Calculations with VASP at the PBEsol level yielded the linear thermal expansion coefficient at 300 K, density of states near the Fermi level, formation energy and heat capacity at 300 K reported below for 6 crystals of the Cu3Au type that contain ruthenium.

| crystal | linear thermal expansion at 300 K (×10⁻⁶/K) | DOS within 0.2 eV of the Fermi level (states/eV per atom) | formation energy (eV/atom) | isobaric heat capacity at 300 K (J/(K·mol of atoms)) |
|---|---|---|---|---|
| Pd3Ru | 9.59 | 1.532 | 0.203 | 25.26 |
| PdRu3 | 8.32 | 1.159 | 0.230 | 24.85 |
| Pt3Ru | 7.91 | 1.483 | 0.062 | 25.44 |
| TaRu3 | 7.45 | 1.095 | −0.173 | 24.95 |
| PtRu3 | 7.31 | 0.987 | 0.056 | 24.68 |
| IrRu3 | 6.94 | 0.914 | 0.022 | 24.58 |

A higher density of states near the Fermi level is mostly found in crystals whose heat capacity at 300 K is also higher. For Pt3Ru and Pd3Ru the tendency does not hold. With 25.44 J/(K·mol of atoms), the heat capacity at 300 K of Pt3Ru is higher than the 25.26 J/(K·mol of atoms) of Pd3Ru, yet its density of states near the Fermi level, 1.483 states/eV per atom, is lower than 1.532 states/eV per atom. The heat capacity at 300 K is highest for Pt3Ru (25.44 J/(K·mol of atoms)) and lowest for IrRu3 (24.58 J/(K·mol of atoms)).